The following table summarises minimum direct gap and effective electron mass for 9 crystals that contain cadmium. The values were computed in Quantum ESPRESSO at the r2SCAN level. All calculations were performed on structures relaxed with PBE.

| crystal | minimum direct gap (eV) | electron mass (mₑ) |
|---|---|---|
| Cd2HgS3 (P3m1) | 0.5 | 0.071 |
| Zn2CdHgS4 (P3m1) | 0.9 | 0.128 |
| BaCd2P2 (P-3m1) | 1.0 | 0.152 |
| MgCd2S3 (P6_3mc) | 1.9 | 0.190 |
| MgZn2CdS4 (P3m1) | 2.0 | 0.197 |
| MgZn2CdO4 (P3m1) | 0.8 | 0.201 |
| Mg2ZnCdO4 (Pm) | 1.6 | 0.271 |
| RbCdF3 (cubic perovskite) | 5.1 | 0.443 |
| BaCdF4 (P4/mmm) | 4.5 | 0.521 |

Values of the minimum direct gap range from 0.5 eV for Cd2HgS3 to 5.1 eV for RbCdF3. A general tendency is seen: as the effective electron mass becomes larger, the minimum direct gap mostly becomes larger too.

An exception is seen for MgZn2CdO4 and BaCd2P2: MgZn2CdO4 has the larger effective electron mass of the two (0.201 mₑ against 0.152 mₑ), yet its minimum direct gap is smaller (0.8 eV against 1.0 eV). Another exception is given by Mg2ZnCdO4 and MgZn2CdS4. Although Mg2ZnCdO4 has a larger effective electron mass than MgZn2CdS4, 0.271 mₑ versus 0.197 mₑ, a minimum direct gap of 1.6 eV is computed for it, which is smaller than the 2.0 eV of MgZn2CdS4.